## Density and mean nearest-neighbour distance for a set of crystals of space group Imma that contain oxygen

The density and mean nearest-neighbour distance in the following table are calculated values. They were obtained with MACE-MPA-0 in MACE for 15 crystals of space group Imma that contain oxygen. The column with the mean atomic mass was not calculated in the simulations but taken from the formula of each crystal.

<table>
<tr><th>crystal</th><th>density (g/cm³)</th><th>mean nearest-neighbour distance (Å)</th><th>mean atomic mass (u)</th></tr>
<tr><td>In2CdO4</td><td>6.695</td><td>2.1484</td><td>58</td></tr>
<tr><td>YScO3</td><td>4.694</td><td>2.1289</td><td>36</td></tr>
<tr><td>RuPbO3</td><td>9.268</td><td>2.1208</td><td>71</td></tr>
<tr><td>SrTiO3</td><td>4.975</td><td>2.1079</td><td>37</td></tr>
<tr><td>ZnCdSb2O7</td><td>6.465</td><td>2.0404</td><td>48</td></tr>
<tr><td>AlBiO3</td><td>8.412</td><td>2.0392</td><td>57</td></tr>
<tr><td>GaFe2O4</td><td>5.132</td><td>2.0350</td><td>35</td></tr>
<tr><td>LaAlO3</td><td>6.357</td><td>2.0314</td><td>43</td></tr>
<tr><td>YAlO3</td><td>5.223</td><td>1.9755</td><td>33</td></tr>
<tr><td>ZnAlGaO4</td><td>5.209</td><td>1.9552</td><td>32</td></tr>
<tr><td>MgCoGeO4</td><td>4.824</td><td>1.9551</td><td>31</td></tr>
<tr><td>MgAlGaO4</td><td>4.292</td><td>1.9550</td><td>26</td></tr>
<tr><td>ScAlO3</td><td>4.091</td><td>1.9281</td><td>24</td></tr>
<tr><td>MgAl2O4</td><td>3.518</td><td>1.8612</td><td>20</td></tr>
<tr><td>LiPTeO6</td><td>4.042</td><td>1.8153</td><td>29</td></tr>
</table>

The largest mean nearest-neighbour distance in the table belongs to In2CdO4 and the smallest mean nearest-neighbour distance to LiPTeO6. Crystals with a higher mean atomic mass tend to have a larger mean nearest-neighbour distance as well.

One exception is AlBiO3, whose mean atomic mass of 57 u is higher than the 36 u of YScO3, whilst its mean nearest-neighbour distance, 2.0392 Å, is smaller than 2.1289 Å. Look at the series ScAlO3 1.9281 Å, YAlO3 1.9755 Å, LaAlO3 2.0314 Å. One element goes down its group from left to right, and the mean nearest-neighbour distance increases every time.

Whether all of these crystals can be made is not something these calculations can show. Some exist only as computed structures.